Calculated transverse speed of sound and Poisson's ratio of crystals of space group I4/mmm

To get a feel for how such data can be read, we start from a table of 8 crystals of space group I4/mmm. Their transverse speed of sound and Poisson's ratio were calculated with SevenNet-l3i5 in SevenNet.

```
crystal	transverse speed of sound (km/s)	Poisson's ratio
Ba5Se4O	1.93	0.2829
Mn5CoPt2	2.48	0.3081
TiTa2V2C5	4.23	0.2733
Al4CoNiRu2	3.00	0.3528
Mg4Sb2O	2.26	0.3481
YSc2AlN4	5.10	0.2326
YSc2GaN4	4.59	0.2556
YSc2InN4	4.19	0.2626
```

Of all the crystals listed, YSc2AlN4 has the highest transverse speed of sound (5.10 km/s) and Ba5Se4O the lowest (1.93 km/s). In most cases, the crystal with the higher transverse speed of sound of a pair is also the one whose Poisson's ratio is lower, so one property tends to fall as the other rises. We should not expect the rule to hold for every pair. For Al4CoNiRu2 and Ba5Se4O, the transverse speed of sound values are 3.00 km/s and 1.93 km/s, so Al4CoNiRu2 has the higher one, but the Poisson's ratio values are 0.3528 and 0.2829, and the Poisson's ratio of Al4CoNiRu2 is higher. The mean transverse speed of sound is 4.63 km/s for the 3 crystals that contain yttrium and 2.78 km/s for the crystals that remain. We should add that calculations alone do not show whether all of these crystals can be made. Several of them are so far purely theoretical.